For 14 crystals of space group Pmm2, the mean nearest-neighbour distance and density were calculated with PET-MAD-S 1.6, using UPET 0.3.1. The results are gathered in the table below. We should keep in mind that the mean atomic mass is taken from the formula. It is not a calculated result.

| crystal | mean nearest-neighbour distance (Å) | mean atomic mass (u) | density (g/cm³) |
|---|---|---|---|
| CrTe3O12 | 1.827 | 39.2 | 4.9 |
| NbAlPb2O6 | 2.031 | 63.0 | 8.5 |
| Ga2BiSb | 2.697 | 117.5 | 6.4 |
| CoPtW2 | 2.684 | 155.4 | 18.2 |
| HfWC2 | 2.226 | 96.6 | 13.8 |
| Ag3Au | 2.899 | 130.1 | 12.3 |
| KNaPbPN | 2.560 | 62.9 | 4.0 |
| HfTiPb2O6 | 2.036 | 73.7 | 9.0 |
| Al3Ga3As2N4 | 2.024 | 41.3 | 4.9 |
| AlCuAg2 | 2.705 | 76.6 | 8.4 |
| MoTeO6 | 1.852 | 39.9 | 4.8 |
| ZrTaC2 | 2.270 | 74.0 | 9.9 |
| W3SeO12 | 1.759 | 51.4 | 6.3 |
| LuGaAsP | 2.489 | 87.6 | 5.7 |

Crystals with a larger mean nearest-neighbour distance tend to have a higher mean atomic mass as well. KNaPbPN and HfWC2 are one example that goes against this tendency. KNaPbPN has the larger mean nearest-neighbour distance (2.560 Å against 2.226 Å), but its mean atomic mass is lower: 62.9 u against 96.6 u.

Not every crystal in this list has necessarily been made, and calculations like these cannot show whether it can be. Some exist only on paper.